# Table of crystals of space group P4/mmm that contain sulfur with lattice parameter a and effective hole mass

We calculated the lattice parameter a and effective hole mass of 9 crystals of space group P4/mmm that contain sulfur. The method was r2SCAN. The calculations ran in VASP. The mean atomic mass was not calculated. It is taken from the formula.

| crystal | a (Å) | hole mass (mₑ) | mean atomic mass (u) |
|---|---|---|---|
| Ca2SO | 3.775 | 0.798 | 32.05 |
| Mg2SeS | 3.773 | 0.458 | 39.91 |
| SrMgS2 | 4.041 | 0.491 | 44.01 |
| SrCaS2 | 4.166 | 0.539 | 47.95 |
| MgCdS2 | 3.782 | 0.403 | 50.21 |
| TiPbSO2 | 3.946 | 0.151 | 63.83 |
| HfSnSO2 | 4.068 | 0.132 | 72.25 |
| GePb3S4 | 4.134 | 0.131 | 102.81 |
| Pb4TeSe2S | 4.414 | 0.144 | 143.30 |

The effective hole mass ranges from 0.131 mₑ for GePb3S4 to 0.798 mₑ for Ca2SO. Compare the mean atomic mass with the effective hole mass. Where the mean atomic mass is higher, the effective hole mass tends to be smaller. An exception is SrCaS2. Its mean atomic mass of 47.95 u is higher than the 39.91 u of Mg2SeS. Its effective hole mass of 0.539 mₑ is larger than the 0.458 mₑ of Mg2SeS. Take the 3 crystals that contain lead. Their effective hole masses average 0.142 mₑ. The remaining crystals average 0.470 mₑ.